Films with (111) faces: net spin moment per atom and density of states near the Fermi level

Calculations with LDA (VWN) in FLEUR were performed for 11 films with (111) faces, and the resulting net spin moment per atom and density of states near the Fermi level are collected in the table below. All calculations were performed on structures previously relaxed with PBE.

```
crystal         crystal structure                     film  net moment per atom (μB)  DOS within 0.2 eV of the Fermi level (states/eV per atom)
Fe5Ni9Pd6(111)                  –  10 Å, Pd at the surface                     1.091                                                      0.853
Fe5Ni9Pt6(111)                  –  10 Å, Pt at the surface                     1.100                                                      0.864
MnPt3(111)             Cu3Au type                   11.3 Å                     1.088                                                      0.990
VPt3(111)              Cu3Au type                    4.5 Å                     0.000                                                      0.995
VAg3(111)              Cu3Au type                    9.5 Å                     0.846                                                      1.015
FePd3(111)             Cu3Au type                    6.7 Å                     1.034                                                      1.027
Co(111)                         –  14 Å, Co at the surface                     1.644                                                      1.151
Fe(111)                       bcc                   12.2 Å                     2.322                                                      1.238
Co5Rh2(111)                     –  14 Å, Rh at the surface                     1.288                                                      1.351
CoPd3(111)             Cu3Au type                    4.5 Å                     0.774                                                      1.643
Ni(111)                       fcc                   10.2 Å                     0.644                                                      1.881
```

No clear relation between the density of states near the Fermi level and the net spin moment per atom is seen in this table. The largest net spin moment per atom in the table is found for Fe(111) (2.322 μB), the smallest for VPt3(111) (0.000 μB). Although the density of states near the Fermi level of MnPt3(111) (0.990 states/eV per atom) is close to that of VPt3(111) (0.995 states/eV per atom), their net spin moment per atom differs clearly: 1.088 μB against 0.000 μB.